### Results for germanium vacancies in crystals that contain carbon: defect formation energy, outward shift of the neighbours and maximum shift of a host atom

Calculated with MACE-MPA-0 in MACE 0.3.16, the defect formation energy, outward shift of the neighbours and maximum shift of a host atom of 7 germanium vacancies in crystals that contain carbon are collected in the table below.

```
crystal    crystal structure                                      defect  defect formation energy (eV)  mean outward shift of neighbours (Å)  max. shift of a host atom (Å)
Ge7C                   P-43m  Ge vacancy (next to 1 C), cell of 31 atoms                         1.431                                   0.3                           0.49
Ti4AlGeC2              P-6m2                Ge vacancy, cell of 31 atoms                         2.264                                   0.0                           0.05
Si4GeC3                 Amm2                Ge vacancy, cell of 31 atoms                        −0.344                                  −0.4                           0.45
Ge6SnC                  P3m1  Ge vacancy (site 6 of 6), cell of 31 atoms                         1.424                                  −0.1                           0.32
Si2GeSnC2               P3m1                Ge vacancy, cell of 23 atoms                        −0.029                                  −0.4                           0.46
Si3GeC4                 P3m1                Ge vacancy, cell of 31 atoms                         4.880                                   0.1                           0.12
GeC                   P6_3mc  Ge vacancy (site 1 of 2), cell of 31 atoms                         4.864                                   0.2                           0.21
```

The table shows a tendency for a larger outward shift of the neighbours to go along with a higher defect formation energy. The Ge vacancy in Ge7C and the Ge vacancy in Si3GeC4 go against this tendency. The outward shift of the neighbours of the Ge vacancy in Ge7C is larger (0.3 Å against 0.1 Å), but its defect formation energy is lower (1.431 eV against 4.880 eV). Of all entries, the Ge vacancy in Si3GeC4 has the highest defect formation energy, at 4.880 eV, and the Ge vacancy in Si4GeC3 the lowest, at −0.344 eV.

All defects are taken as neutral, with energies referred to atoms exchanged with the pure elements.